Table of volume per atom and formation energy: crystals of space group Pm

Using the unnamed code, the volume per atom and formation energy of 10 crystals of space group Pm were calculated with PBE+D3(BJ). The results are set out in the table below. Note the difference in kind: the mean atomic mass comes from the formula, not from the calculations.

| crystal | mean atomic mass (u) | volume per atom (Å³) | formation energy (eV/atom) |
|---|---|---|---|
| Ti2W2SeS7 | 63.9 | 18.162 | −1.022 |
| Ti4Te3Se5 | 80.8 | 23.077 | −0.832 |
| TiPt3Se7S | 101.5 | 20.196 | −0.533 |
| TaSnSe2S2 | 87.0 | 22.957 | −0.669 |
| BiSbTe2Se | 133.0 | 30.946 | −0.224 |
| Bi2Sb2Te5Se | 137.8 | 31.712 | −0.204 |
| Hf2TeSe2S | 112.4 | 25.233 | −1.278 |
| Hf3WSe3S5 | 93.0 | 21.260 | −1.147 |
| ReW2MoS8 | 75.5 | 17.137 | −0.829 |
| Al3B5P8 | 23.9 | 14.636 | −0.042 |

No crystal in the table exceeds Bi2Sb2Te5Se in volume per atom, which reaches 31.712 Å³ there, and none falls below Al3B5P8, at 14.636 Å³. There is a tendency for volume per atom and mean atomic mass to go together: a larger volume per atom generally comes with a higher mean atomic mass. Not every pair fits, however. For Ti4Te3Se5 and TiPt3Se7S the volume per atom is 23.077 Å³ and 20.196 Å³, and the mean atomic mass is 80.8 u and 101.5 u, so the larger volume per atom here goes with the lower mean atomic mass.